**Data set of work function and maximum atomic spin moment for films that contain manganese**

The table below contains 11 films that contain manganese. For each of them it gives the work function and maximum atomic spin moment, which were calculated with LDA using CP2K 2026.2. The geometries were not relaxed with the method used for the values here, but with PBE.

```
crystal        crystal structure    film  work function (eV)  max. spin moment of an atom (μB)
MnFeB8(110)                 P2/m   5.0 Å               5.353                               0.5
MnP(001)                    Pnma   8.8 Å               5.028                               2.7
MnNi3(111)            Cu3Au type   4.1 Å               4.795                               3.9
MnAlNiSi(110)              F-43m   4.0 Å               4.627                               3.5
MnBi(11-20)            NiAs type   4.3 Å               4.484                               4.0
MnNiP(010)                  Pnma   3.4 Å               4.475                               3.7
MnSi(001)                  P2_13   4.5 Å               4.419                               3.2
MnNi(110)                 P4/mmm  10.2 Å               4.366                               4.0
Mn2FeGe(100)                Ama2   4.2 Å               4.166                               3.5
CsMn2P2(101)              I4/mmm   7.4 Å               3.641                               3.4
CaMnSi(100)               P4/nmm   7.9 Å               3.351                               3.0
```

MnFeB8(110) has the largest work function in this set, 5.353 eV, while CaMnSi(100) has the smallest, 3.351 eV. Comparing the maximum atomic spin moment with the work function across the table, no clear pattern appears.